**Young's modulus and effective electron mass of crystals of space group R3: calculated values**

Listed below are 18 crystals of space group R3 with their Young's modulus and effective electron mass. These are calculated values, obtained with PBE in the unnamed code.

| crystal | Young's modulus (GPa) | electron mass (mₑ) |
|---|---|---|
| YScAlBiO6 | 163.9 | 1.5 |
| NaLiTaNbO6 | 138.1 | 1.4 |
| LaSc2AlO6 | 168.5 | 1.4 |
| Mg2TiGeO6 | 214.2 | 1.4 |
| ScAlBi2O6 | 138.3 | 1.1 |
| MgGeSn2O6 | 119.0 | 0.8 |
| Sc2AlN3 | 158.0 | 0.8 |
| Sc5Ga3O12 | 192.8 | 0.6 |
| Na3LiNb2Sb2O12 | 206.1 | 0.5 |
| Lu3ScAl2Ga2O12 | 197.4 | 0.4 |
| Mg2HfSnO6 | 223.5 | 0.4 |
| Li3SI | 39.2 | 0.4 |
| HfCd2SnO6 | 189.2 | 0.3 |
| YGaIn2O6 | 153.5 | 0.3 |
| Al3GaIn4O12 | 220.9 | 0.2 |
| Zn2SiSnO6 | 93.6 | 0.2 |
| MgCdSn2O6 | 146.5 | 0.2 |
| AlGaIn2O6 | 201.2 | 0.2 |

The effective electron mass does not follow the Young's modulus in any clear way here. Taking separately the 3 crystals that contain lithium, I find a mean Young's modulus of 127.8 GPa, compared with 172.0 GPa for the other crystals.